### The distance to the site's neighbours and maximum gap near the Fermi level of chlorine-doped crystals that contain oxygen

The unnamed code was used with PBEsol to calculate the distance to the site's neighbours and maximum gap near the Fermi level of 14 chlorine-doped crystals that contain oxygen. The table gives the results.

\begin{tabular}{lrrrr}
\hline
crystal & crystal structure & defect & mean distance to neighbours (Å) & max. gap near the Fermi level (eV) \\
\hline
Cs2O & Pnnm & Cl-doped, cell of 24 atoms & 3.2626 & 0.3 \\
ZnO & wurtzite & Cl-doped, cell of 36 atoms & 2.3889 & 0.7 \\
GeO2 & P4\_2/mnm & Cl-doped, cell of 24 atoms & 2.2837 & 0.7 \\
MgSb2O6 & P4\_2/mnm & Cl-doped, cell of 36 atoms & 2.3864 & 0.8 \\
MgCr2O4 & I4\_1/amd & Cl-doped, cell of 28 atoms & 2.3664 & 1.0 \\
Cr2O3 & R-3c & Cl-doped, cell of 40 atoms & 2.2072 & 1.2 \\
KNbO3 & Amm2 & Cl-doped, cell of 40 atoms & 2.4787 & 1.6 \\
LaGaS2O & Pbcm & Cl-doped, cell of 40 atoms & 2.5194 & 1.8 \\
SrTiO3 & cubic perovskite & Cl-doped, cell of 40 atoms & 2.2432 & 1.8 \\
Ca3SiO5 & R3m & Cl-doped, cell of 27 atoms & 2.5757 & 2.2 \\
ZrHfGe2O8 & I-4 & Cl-doped, cell of 24 atoms & 2.3432 & 3.1 \\
ZrO2 & rutile & Cl-doped, cell of 24 atoms & 2.5347 & 3.4 \\
TaAlO4 & C2/m & Cl-doped, cell of 36 atoms & 2.4680 & 3.5 \\
Al2O3 & R-3c & Cl-doped, cell of 40 atoms & 2.2283 & 5.3 \\
\hline
\end{tabular}

The maximum gap near the Fermi level ranges from 0.3 eV for Cl-doped Cs2O to 5.3 eV for Cl-doped Al2O3. The distance to the site's neighbours and the maximum gap near the Fermi level are not clearly related here. Cl-doped SrTiO3 and Cl-doped Al2O3 have nearly the same distance to the site's neighbours, 2.2432 Å and 2.2283 Å. Their maximum gap near the Fermi level differs clearly, 1.8 eV against 5.3 eV.